Computed density of states near the Fermi level and Fermi velocity for crystals of two elements

Calculation setup: revPBE, code GPAW 26.7.0. The table gives density of states near the Fermi level and Fermi velocity for 15 crystals of two elements. Before these calculations, all crystal structures were relaxed with PBEsol. Unlike the other columns, mean atomic mass follows from the formula and was not calculated.

| crystal | structure | mean atomic mass (u) | DOS within 0.2 eV of the Fermi level (states/eV per atom) | mean Fermi velocity (×10⁵ m/s) |
|---|---|---|---|---|
| TiCo | WC type | 53 | 1.351 | 2.2 |
| InAu | R-3m | 156 | 0.358 | 12.7 |
| TiN | rock salt | 31 | 0.406 | 7.3 |
| HfAu2 | I4/mmm | 191 | 0.476 | 2.9 |
| BeAu2 | I4/mmm | 134 | 0.245 | 11.1 |
| CsRb3 | Fm-3m | 97 | 0.953 | 5.4 |
| InAu3 | I4/mmm | 176 | 0.298 | 11.0 |
| TiRh | WC type | 75 | 1.462 | 2.7 |
| NiB | Cmcm | 35 | 0.283 | 4.8 |
| NiPd | P-3m1 | 83 | 1.897 | 2.1 |
| BAs | NiAs type | 43 | 0.304 | 11.6 |
| IrRu | WC type | 147 | 0.876 | 5.6 |
| CoCu3 | Cu3Au type | 62 | 0.933 | 2.4 |
| ZrAu2 | I4/mmm | 162 | 0.540 | 2.4 |
| ReW3 | R-3m | 184 | 0.705 | 6.5 |

Fermi velocity and density of states near the Fermi level run against each other here: a higher Fermi velocity mostly comes with a lower density of states near the Fermi level. TiN goes against this: its Fermi velocity is higher than that of NiB (7.3 ×10⁵ m/s against 4.8 ×10⁵ m/s), yet its density of states near the Fermi level is higher (0.406 states/eV per atom against 0.283 states/eV per atom). Density of states near the Fermi level ranges from 0.245 states/eV per atom for BeAu2 to 1.897 states/eV per atom for NiPd.